Values of mean nearest-neighbour distance and density for a set of crystals that contain ruthenium

This table holds calculated mean nearest-neighbour distance and density for 9 crystals that contain ruthenium. The method was PET-OMat-S, and the program UPET. Do not count the mean atomic mass among the results. You can work it out from the formula.

| crystal | structure | mean nearest-neighbour distance (Å) | density (g/cm³) | mean atomic mass (u) |
|---|---|---|---|---|
| CoNi2RuSi8 | Cm | 2.340 | 5.087 | 41.84 |
| NbRuO4 | Cmmm | 2.022 | 6.184 | 43.00 |
| Al3CuRu2 | Cmmm | 2.555 | 7.157 | 57.77 |
| TiAlRu2 | P4/mmm | 2.634 | 8.177 | 69.25 |
| PdRuSiGe | Pmn2_1 | 2.460 | 8.582 | 77.05 |
| Ti2TaAlRu4 | P4/mmm | 2.674 | 9.967 | 88.49 |
| FeRu | R-3m | 2.619 | 10.111 | 78.46 |
| VCo4Ru5 | P4/mmm | 2.536 | 10.288 | 79.20 |
| TaRu2N3 | P-6m2 | 2.135 | 11.063 | 70.85 |

The mean atomic mass and the density tend to rise together in this table. A crystal with a higher mean atomic mass will most often have a higher density. A few may break the pattern. The trend does not hold for every pair. Compare Ti2TaAlRu4 with TaRu2N3. The mean atomic mass of Ti2TaAlRu4 is 88.49 u, that of TaRu2N3 is 70.85 u. But the density of Ti2TaAlRu4 is lower, at 9.967 g/cm³ against 11.063 g/cm³. Ti2TaAlRu4 is less dense than TaRu2N3, even though its atoms are heavier. The reason is that they take up more room: 14.743 Å³ per atom against 10.635 Å³. Start with the extremes. TaRu2N3 has the highest density in the table, at 11.063 g/cm³. CoNi2RuSi8 has the lowest, at 5.087 g/cm³.

These results say nothing about whether each crystal can be made. A few of them are known only on paper.